We calculated the elastic constant C12 and lattice parameter a of 9 crystals with the cubic perovskite structure with MACE-MPA-0, using MACE. The results are collected in the table.

\begin{tabular}{lrr}
\hline
crystal & C12 (GPa) & a (Å) \\
\hline
GeSiO3 & 208.1 & 3.624 \\
GdTiO3 & 137.2 & 3.917 \\
TiBiO3 & 133.0 & 3.964 \\
PbTiO3 & 121.3 & 3.975 \\
BaTaO3 & 95.2 & 4.134 \\
CsNbO3 & 93.4 & 4.180 \\
KMnF3 & 34.8 & 4.277 \\
MnTlF3 & 41.9 & 4.325 \\
PaBaO3 & 58.8 & 4.482 \\
\hline
\end{tabular}

The elastic constant C12 was highest for GeSiO3 (208.1 GPa) and lowest for KMnF3 (34.8 GPa). There was a general trend in the table for the elastic constant C12 to be lower when the lattice parameter a was larger. An exception to this was found in PaBaO3 compared with KMnF3: 4.482 Å against 4.277 Å for the lattice parameter a, which is larger for PaBaO3, but 58.8 GPa against 34.8 GPa for the elastic constant C12, which is higher for PaBaO3.